### Calculated maximum gap near the Fermi level, distance to the site's neighbours and change in volume per atom, arsenic-doped crystals

The table lists the maximum gap near the Fermi level, distance to the site's neighbours and change in volume per atom of 9 arsenic-doped crystals. All values were calculated with PBE in GPAW.

```
crystal  crystal structure                                                                defect  max. gap near the Fermi level (eV)  mean distance to neighbours (Å)  change in volume (%)
SiC               wurtzite  As-doped, +1.5% biaxial strain in the (0001) plane, cell of 36 atoms                               1.801                           2.2420                   1.7
ZnS               wurtzite                                            As-doped, cell of 36 atoms                               1.701                           2.4199                   0.9
InP            zinc blende                                            As-doped, cell of 32 atoms                               0.408                           2.6447                   0.7
AlP            zinc blende                                            As-doped, cell of 54 atoms                               1.614                           2.4500                   0.4
Si11Sn                  Cm                                            As-doped, cell of 36 atoms                               0.409                           2.5336                   0.0
Si                 diamond                                            As-doped, cell of 54 atoms                               0.467                           2.4532                   0.0
Si2Ge                 C2/m                                            As-doped, cell of 24 atoms                               0.209                           2.4750                  −0.2
Si5Ge                 P2/m                                            As-doped, cell of 24 atoms                               0.325                           2.4577                  −0.3
Na2Te                 Pnma                                            As-doped, cell of 24 atoms                               1.146                           3.1783                  −1.7
```

Where the change in volume per atom was larger, the distance to the site's neighbours was mostly smaller. Not every pair followed it. As-doped InP had a larger change in volume per atom than As-doped Si5Ge (0.7 % against −0.3 %), but a distance to the site's neighbours of 2.6447 Å, which was larger than the 2.4577 Å of As-doped Si5Ge.